# Distance to the site's neighbours, change in volume per atom and substitution energy for silver-doped crystals

For each of 12 silver-doped crystals, the table gives distance to the site's neighbours, change in volume per atom and substitution energy. These are PBEsol results obtained with VASP 6.6.1.

```
crystal    crystal structure                      defect  mean distance to neighbours (Å)  change in volume (%)  substitution energy (eV)
TiSiO4                  P321  Ag-doped, cell of 36 atoms                            2.016                   2.7                    12.354
Si3SnO8                 Pmmm  Ag-doped, cell of 36 atoms                            2.010                   3.5                    10.168
Ba6Ni5O15                R32  Ag-doped, cell of 26 atoms                            2.144                   3.6                     3.369
MgZnSe2                I-42d  Ag-doped, cell of 32 atoms                            2.585                  -0.2                     3.011
NiPtSi2                 P4mm  Ag-doped, cell of 32 atoms                            2.567                   0.6                     2.326
KMgAs                 P6_3mc  Ag-doped, cell of 24 atoms                            2.568                  -0.8                     1.412
ZrNi2            cubic Laves  Ag-doped, cell of 24 atoms                            2.521                   2.3                     1.308
Mg3ZnS4                Pm-3m  Ag-doped, cell of 32 atoms                            2.666                   0.7                     1.261
Zn2TeSe                 P3m1  Ag-doped, cell of 36 atoms                            2.627                   0.3                     1.213
CaMgNi4                F-43m  Ag-doped, cell of 24 atoms                            2.890                  -0.3                     0.652
Au2P3                   C2/m  Ag-doped, cell of 30 atoms                            2.373                   0.1                     0.299
Al2Cu              CdI2 type  Ag-doped, cell of 27 atoms                            2.751                   1.5                     0.229
```

The highest substitution energy belongs to Ag-doped TiSiO4, at 12.354 eV. The lowest belongs to Ag-doped Al2Cu, at 0.229 eV. As a tendency, distance to the site's neighbours is smaller in crystals whose substitution energy is higher. Compare Ag-doped MgZnSe2 and Ag-doped Au2P3: substitution energy 3.011 eV against 0.299 eV, distance to the site's neighbours 2.585 Å against 2.373 Å. Here the higher substitution energy comes with a distance to the site's neighbours that is larger. The mean substitution energy is 8.630 eV among the 3 crystals that contain oxygen and 1.301 eV among the others. Charge state: neutral. Reference for atoms added or removed: the pure elements.